With r2SCAN in the unnamed code, the static permittivity and minimum optical phonon frequency were calculated for 15 crystals of three elements. The table collects the results.

| crystal | structure | static relative permittivity | min. optical phonon at Γ (cm⁻¹) |
|---|---|---|---|
| NaInS2 | Pna2_1 | 7.0 | 51.1 |
| GaI3O9 | P6_3 | 8.1 | 70.0 |
| Ga2TeS2 | I4_1md | 8.4 | 52.9 |
| CaCO3 | R-3c | 8.4 | 96.8 |
| AlGa5N6 | P3m1 | 9.6 | 80.9 |
| Al5GaP6 | Pmm2 | 9.8 | 87.0 |
| Be4Se3O | P-43m | 9.9 | 154.7 |
| Y2C3N6 | C2/m | 10.7 | 110.5 |
| LaCuO2 | R-3m | 12.3 | 114.8 |
| SrCu2O2 | I4_1/amd | 13.6 | 56.8 |
| NaSnP | P6_3mc | 13.6 | 36.8 |
| YAlO3 | Pnma | 16.8 | 130.2 |
| SiGeO4 | P2_1/c | 17.4 | 178.9 |
| MgTiO3 | R-3 | 18.0 | 226.8 |
| ScVO4 | I4_1/a | 21.8 | 184.6 |

Sorting by static permittivity brings out a trend: the minimum optical phonon frequency is mostly higher where the static permittivity is higher, even if not in every case. Against this tendency, NaSnP has a higher static permittivity than CaCO3 (13.6 against 8.4) but a lower minimum optical phonon frequency (36.8 cm⁻¹ against 96.8 cm⁻¹). Likewise, SrCu2O2 has a higher static permittivity than Be4Se3O (13.6 and 9.9, respectively), while its minimum optical phonon frequency is lower than that of Be4Se3O (56.8 cm⁻¹ against 154.7 cm⁻¹).